The following table holds longitudinal speed of sound and elastic constant C44 of 7 crystals of two elements, as computed with optB88-vdW in VASP 6.6.1.

```
crystal,structure,longitudinal speed of sound (km/s),C44 (GPa)
TiNi3,Cu3Au type,6.28,106
AlRh,CsCl type,6.25,103
FeCo3,Cu3Au type,6.06,127
Li2Se,antifluorite,4.98,29
YGa3,Cu3Au type,4.24,35
MgAg,CsCl type,4.18,49
Li2Te,antifluorite,3.91,22
```

We see a general tendency for a higher elastic constant C44 to go with a higher longitudinal speed of sound. MgAg and Li2Se do not fit the tendency. With the higher elastic constant C44 (49 GPa against 29 GPa), MgAg still has the lower longitudinal speed of sound (4.18 km/s against 4.98 km/s). Among these crystals, TiNi3 shows the highest longitudinal speed of sound (6.28 km/s), while Li2Te shows the lowest (3.91 km/s).